**Survey of minimum optical phonon frequency, maximum zone-centre phonon frequency without LO shift, volume per atom and band gap across crystals of four elements**

For 7 crystals of four elements, the minimum optical phonon frequency, maximum zone-centre phonon frequency without LO shift, volume per atom and band gap were calculated with vdW-DF-C09 using SIESTA, and the results are collected in the table below.

<table>
<tr><th>crystal</th><th>min. optical phonon at Γ (cm⁻¹)</th><th>max. phonon at Γ, no LO shift (cm⁻¹)</th><th>volume per atom (Å³)</th><th>band gap (eV)</th></tr>
<tr><td>AlBSbN (P-6m2)</td><td>-276.8</td><td>916</td><td>16.491</td><td>0.00</td></tr>
<tr><td>Cu2ZnSnSe4 (I-42m)</td><td>51.3</td><td>225</td><td>23.674</td><td>0.00</td></tr>
<tr><td>Li2ZnSnS4 (I-42m)</td><td>90.3</td><td>417</td><td>21.118</td><td>1.66</td></tr>
<tr><td>CdMoSiO6 (P312)</td><td>-51.0</td><td>785</td><td>11.170</td><td>1.72</td></tr>
<tr><td>MgGe2SnO7 (C2)</td><td>-59.6</td><td>900</td><td>12.514</td><td>2.20</td></tr>
<tr><td>ZrSnPb2O6 (P4mm)</td><td>-114.5</td><td>773</td><td>14.267</td><td>2.37</td></tr>
<tr><td>Li2TaSbO6 (R-3)</td><td>64.1</td><td>819</td><td>10.668</td><td>2.62</td></tr>
</table>

There is a general tendency for the volume per atom to be smaller where the band gap is larger, although the pattern is not strict. One departure from the trend involves ZrSnPb2O6 and CdMoSiO6. The band gap is 2.37 eV for ZrSnPb2O6 and 1.72 eV for CdMoSiO6, whereas the volume per atom is 14.267 Å³ and 11.170 Å³ respectively, so the volume per atom of ZrSnPb2O6 is larger despite its larger band gap. Of the crystals listed, Cu2ZnSnSe4 has the largest volume per atom, at 23.674 Å³, and Li2TaSbO6 the smallest volume per atom, at 10.668 Å³. Splitting the table, the 4 entries that contain oxygen average 12.155 Å³ in volume per atom, compared with 20.428 Å³ for the others.

A negative value in the table below should be read as an imaginary frequency, and it shows that the structure is not stable as it stands.